## Crystals that contain titanium: volume per atom, minimum direct gap and effective hole mass

The table below lists the volume per atom, minimum direct gap and effective hole mass of 7 crystals that contain titanium, calculated with r2SCAN+SOC in the unnamed plane-wave code. The mean atomic mass follows from the formula, so it is not a calculated result.

<table>
<tr><th>crystal</th><th>structure</th><th>mean atomic mass (u)</th><th>volume per atom (Å³)</th><th>minimum direct gap (eV)</th><th>hole mass (mₑ)</th></tr>
<tr><td>Hf3TiO8</td><td>I-42m</td><td>59</td><td>10.887</td><td>4.024</td><td>1.676</td></tr>
<tr><td>CaTi2PbO6</td><td>P4mm</td><td>44</td><td>12.364</td><td>3.216</td><td>0.761</td></tr>
<tr><td>PbTiO3</td><td>P4mm</td><td>61</td><td>13.293</td><td>3.144</td><td>0.542</td></tr>
<tr><td>LiTi2BiO6</td><td>R3</td><td>41</td><td>11.476</td><td>2.994</td><td>2.210</td></tr>
<tr><td>Ti2SnPb3O9</td><td>Cm</td><td>65</td><td>13.082</td><td>2.921</td><td>0.664</td></tr>
<tr><td>TiSnPb2O6</td><td>Fm-3m</td><td>68</td><td>12.846</td><td>2.809</td><td>0.551</td></tr>
<tr><td>TiAl2Ru</td><td>F-43m</td><td>51</td><td>14.307</td><td>0.609</td><td>0.634</td></tr>
</table>

LiTi2BiO6 shows the largest effective hole mass in the table (2.210 mₑ), while the smallest belongs to PbTiO3 (0.542 mₑ). Taken as a whole, the table shows a tendency for the effective hole mass to be smaller in crystals whose volume per atom is larger.

LiTi2BiO6 goes against this trend. Its volume per atom is larger than that of Hf3TiO8, 11.476 Å³ against 10.887 Å³. Yet its effective hole mass is larger, 2.210 mₑ against 1.676 mₑ. For the 4 crystals in the table that contain lead, the mean effective hole mass comes to 0.630 mₑ. The remaining crystals have a mean of 1.507 mₑ.

The calculations say nothing about whether all of these crystals can be made. A number of them are known only in theory.